Worked example: change in volume per atom and distance to the site's neighbours of point defects in crystals that contain gallium

Using VASP 6.6.1 at the r2SCAN level, we computed the change in volume per atom and distance to the site's neighbours of 10 point defects in crystals that contain gallium. The table collects these results.

| crystal | crystal structure | defect | change in volume (%) | mean distance to neighbours (Å) |
|---|---|---|---|---|
| Al5GaAs2P4 | Cm | 12.5% C | -4.3 | 2.01 |
| Ga2InSbP2 | P3m1 | Pb-doped, cell of 24 atoms | -1.2 | 2.94 |
| Al3Ga3SbAs3P2 | P31m | Si-doped, cell of 36 atoms | -0.1 | 2.41 |
| Be2AlGaIr4 | R-3m | Ge-doped, cell of 32 atoms | 0.2 | 2.51 |
| GaN | zinc blende | Li-doped, cell of 32 atoms | 0.3 | 2.06 |
| Ga3InN4 | R3m | 6.25% C | 0.4 | 2.07 |
| Al2GaIn2P5 | Cm | Pb-doped, cell of 30 atoms | 1.1 | 2.69 |
| Al5Ga3N8 | Pm | Sc-doped, cell of 32 atoms | 2.1 | 2.07 |
| Al5GaAs6 | Cm | 6.67% Pb | 2.3 | 2.75 |
| AlGa2PN2 | Cm | 25% Hg | 4.7 | 2.31 |

Knowing the distance to the site's neighbours of a crystal here tells us little about its change in volume per atom. Split the table into the 4 crystals that contain nitrogen and the rest. The mean change in volume per atom is 1.9 % in the first group and -0.3 % in the second.